The table below gives the band gap and effective electron mass of 8 sheets that contain germanium, as calculated with rVV10 in the unnamed code.

```
crystal            form  band gap (eV)  electron mass (mₑ)
TiGeTe6        2 layers            0.3               0.116
GeBiTe3        2 layers            0.5               0.089
InGeTe3        2 layers            0.5               0.071
Ge3As2P        2 layers            0.7               0.186
ScGe2SbS5  single layer            1.0               3.080
GeSe           2 layers            1.1               0.180
MgGeSn2O4      2 layers            1.5               0.473
Ge4NClF4       2 layers            1.5               3.884
```

A tendency can be seen for the effective electron mass to be larger where the band gap is larger. Against this tendency, InGeTe3 has a larger band gap than TiGeTe6 (0.5 eV against 0.3 eV) and still a smaller effective electron mass (0.071 mₑ against 0.116 mₑ). The mean band gap is 0.4 eV among the 3 crystals that contain tellurium and 1.2 eV among the others.